### Minimum direct gaps of crystals of space group R32

We calculated the minimum direct gaps of 15 crystals of space group R32. The method was PBEsol. The program was Quantum ESPRESSO. The results are collected in the table below. Keep in mind how the structures were prepared. They were relaxed earlier with PBE. One column is different from the others. The mean atomic mass comes from the formula, not from the calculations.

| crystal | mean atomic mass (u) | minimum direct gap (eV) |
|---|---|---|
| SiO2 | 20.03 | 5.6 |
| CaZrAl2O6 | 28.13 | 3.7 |
| SrTiAl2O6 | 28.54 | 2.0 |
| LaGa3B4O12 | 29.17 | 4.3 |
| ScGaO3 | 32.54 | 3.6 |
| GeO2 | 34.88 | 3.1 |
| MgHfAl2O6 | 35.28 | 3.8 |
| SrAl2SnO6 | 35.63 | 0.7 |
| LaIn3B4O12 | 35.93 | 3.4 |
| SrGeO3 | 41.65 | 1.5 |
| YAl2BiO6 | 44.78 | 2.6 |
| GaInO3 | 46.51 | 1.5 |
| SnO2 | 50.24 | 2.0 |
| Ti2SnPbO6 | 51.76 | 1.1 |
| Ag3SI | 96.51 | 0.8 |

There is a tendency in the table. Crystals with a larger minimum direct gap generally show a lower mean atomic mass. It holds for most crystals, but not necessarily for all. Here is one exception. The minimum direct gap of SnO2 is 2.0 eV, and that of SrAl2SnO6 is 0.7 eV. So SnO2 has the larger minimum direct gap. But the mean atomic mass of SnO2 is higher: 50.24 u, compared with 35.63 u for SrAl2SnO6.

MgHfAl2O6 and SrTiAl2O6 give a further exception. Look first at the minimum direct gap. MgHfAl2O6 has 3.8 eV, and SrTiAl2O6 has 2.0 eV. Now look at the mean atomic mass. MgHfAl2O6 has 35.28 u, and SrTiAl2O6 has 28.54 u. So the mean atomic mass of MgHfAl2O6 is higher, even though its minimum direct gap is larger. The minimum direct gap is largest for SiO2. Its value is 5.6 eV. The minimum direct gap is smallest for SrAl2SnO6. Its value is 0.7 eV.